Films that contain antimony: electron affinity, ionisation energy and minimum direct gap

Listed are 7 films that contain antimony with their electron affinity, ionisation energy and minimum direct gap, as calculated with LDA in CP2K. The crystal structures were relaxed beforehand with PBEsol.

| crystal | crystal structure | film | electron affinity (eV) | ionisation energy (eV) | minimum direct gap (eV) |
|---|---|---|---|---|---|
| Ca2SbCl(11-20) | P3m1 | 9.2 Å | 3.050 | 4.22 | 1.17 |
| NaSbTe2(11-20) | R-3m | 4.4 Å | 3.375 | 4.64 | 1.51 |
| Tl2BiSbSe4(010) | C2/m | 4.2 Å | 3.567 | 5.00 | 1.46 |
| GaSb(10-10) | wurtzite | 3.7 Å | 3.903 | 5.09 | 1.55 |
| Ga2InSbAs2(11-20) | P3m1 | 4.2 Å | 3.857 | 5.14 | 1.54 |
| InSb(11-20) | wurtzite | 4.6 Å | 3.848 | 5.15 | 1.30 |
| AlGa2SbAs2(100) | Pmn2_1 | 4.1 Å | 3.855 | 5.29 | 1.57 |

Among these crystals the minimum direct gap is largest for AlGa2SbAs2(100) (1.57 eV) and smallest for Ca2SbCl(11-20) (1.17 eV). Crystals with a larger electron affinity generally have a larger minimum direct gap. The tendency does not hold for InSb(11-20) and NaSbTe2(11-20): the electron affinity of InSb(11-20) is larger (3.848 eV against 3.375 eV), while its minimum direct gap is smaller (1.30 eV against 1.51 eV). The mean minimum direct gap is 1.55 eV for the 3 crystals that contain gallium and 1.36 eV for the remainder.